Minimum direct gaps for a set of crystals with the wurtzite structure

Here are the minimum direct gaps I calculated for 13 crystals with the wurtzite structure, using LDA as implemented in ABINIT. The crystal structures themselves had been relaxed beforehand with PBEsol. I included the mean atomic mass, though it comes from the formula alone and not from the calculations.

| crystal | mean atomic mass (u) | minimum direct gap (eV) |
|---|---|---|
| CdTe | 120 | 0.5 |
| ZnO | 41 | 0.8 |
| GeSe | 76 | 0.8 |
| AlSb | 74 | 0.9 |
| ZnTe | 96 | 1.1 |
| BAs | 43 | 2.2 |
| MgTe | 76 | 2.3 |
| BP | 21 | 2.7 |
| BeTe | 68 | 2.8 |
| MgO | 20 | 3.4 |
| BeSe | 44 | 4.0 |
| BeS | 21 | 5.0 |
| BeO | 13 | 7.6 |

The minimum direct gap ranges from 0.5 eV for CdTe up to 7.6 eV for BeO. The minimum direct gap tends to move opposite to the mean atomic mass, in the sense that crystals whose mean atomic mass is higher mostly have a smaller minimum direct gap. MgTe and ZnO go against the trend. With a mean atomic mass of 76 u, MgTe lies above ZnO at 41 u, while its minimum direct gap is larger, at 2.3 eV against 0.8 eV. The mean minimum direct gap is 4.8 eV for the 4 crystals that contain beryllium and 1.6 eV for all the others.